Point defects in crystals that contain antimony: maximum shift of a host atom and outward shift of the neighbours

Calculations with PET-OMat-S in UPET provide the maximum shift of a host atom and outward shift of the neighbours of the 9 point defects in crystals that contain antimony shown in the table below.

```
crystal      crystal structure                                                                      defect  max. shift of a host atom (Å)  mean outward shift of neighbours (Å)
NiSbTe4                   P2/m                                         Sb-on-Ni antisite, cell of 24 atoms                           0.40                                 0.343
NaCdSb                    Pnma                                                Na vacancy, cell of 23 atoms                           0.09                                -0.027
Al12SbAs9P2                 Pm                                  As vacancy (site 1 of 6), cell of 23 atoms                           0.52                                -0.132
InAlSb2                  P-4m2  In-on-Al antisite, +1% biaxial strain in the (001) plane, cell of 32 atoms                           0.13                                 0.132
Ga3InSb2As2               Pmm2                        Sb vacancy (next to 2 Ga and 2 In), cell of 31 atoms                           0.64                                -0.084
In2SbP                    P3m1                         In vacancy (next to 1 P and 3 Sb), cell of 35 atoms                           0.59                                -0.491
AlIn2Sb3                  P3m1                                                Al vacancy, cell of 23 atoms                           0.58                                -0.191
Ga2In4SbAs5               P3m1                           Sb-on-As antisite (site 1 of 5), cell of 36 atoms                           0.13                                 0.129
GaSb                  wurtzite                                                Sb vacancy, cell of 35 atoms                           0.94                                -0.137
```

The maximum shift of a host atom is largest for the Sb vacancy in GaSb, at 0.94 Å, and smallest for the Na vacancy in NaCdSb, at 0.09 Å. Crystals with a larger outward shift of the neighbours tend, on the whole, to have a smaller maximum shift of a host atom. The Sb-on-Ni antisite in NiSbTe4 departs from this trend. Its outward shift of the neighbours is larger than that of the Na vacancy in NaCdSb (0.343 Å against -0.027 Å), yet its maximum shift of a host atom is larger (0.40 Å against 0.09 Å). Another such case is that of the Sb vacancy in Ga3InSb2As2 and the Al vacancy in AlIn2Sb3. The outward shift of the neighbours of the Sb vacancy in Ga3InSb2As2, -0.084 Å, is larger than that of the Al vacancy in AlIn2Sb3, -0.191 Å, whereas the maximum shift of a host atom of the Sb vacancy in Ga3InSb2As2 (0.64 Å) is larger than that of the Al vacancy in AlIn2Sb3 (0.58 Å).